Density, mean nearest-neighbour distance and formation energy of crystals that contain bismuth

The density, mean nearest-neighbour distance and formation energy of 13 crystals that contain bismuth were computed at the MACE-MPA-0 level with MACE. The table below collects the results.

| crystal | density (g/cm³) | mean nearest-neighbour distance (Å) | formation energy (eV/atom) |
|---|---|---|---|
| K3Ag3Bi2 (P-6m2) | 5.5 | 3.131 | 0.004 |
| Al3Ga4BiAs6 (I-4m2) | 4.9 | 2.504 | −0.307 |
| PtBiTe (P2_13) | 11.4 | 2.793 | −0.368 |
| CaZrBi2 (R-3m) | 7.5 | 3.075 | −0.562 |
| K2SnBiAsS6 (P3) | 3.7 | 2.600 | −0.616 |
| ThBiSe (P4/nmm) | 10.1 | 3.032 | −1.112 |
| LiBiO3 (C2/c) | 6.2 | 2.105 | −1.336 |
| InBi2BrO4 (P4/mmm) | 8.1 | 2.415 | −1.467 |
| AlRuBi2O6 (R3) | 8.7 | 2.045 | −1.608 |
| TiAlRuBiO6 (R3) | 6.9 | 1.975 | −2.047 |
| ScBiO3 (I4/mcm) | 7.5 | 2.160 | −2.395 |
| LiTi2BiO6 (P4/mmm) | 5.7 | 2.090 | −2.486 |
| NaHf2BiO6 (I-42m) | 8.4 | 2.175 | −2.800 |

As a tendency, the mean nearest-neighbour distance was larger for crystals with a higher formation energy. AlRuBi2O6 was an exception when compared with NaHf2BiO6. Its formation energy was higher, −1.608 eV/atom against −2.800 eV/atom, and yet its mean nearest-neighbour distance was smaller, 2.045 Å against 2.175 Å. The calculated mean nearest-neighbour distance was largest for K3Ag3Bi2 (3.131 Å) and smallest for TiAlRuBiO6 (1.975 Å).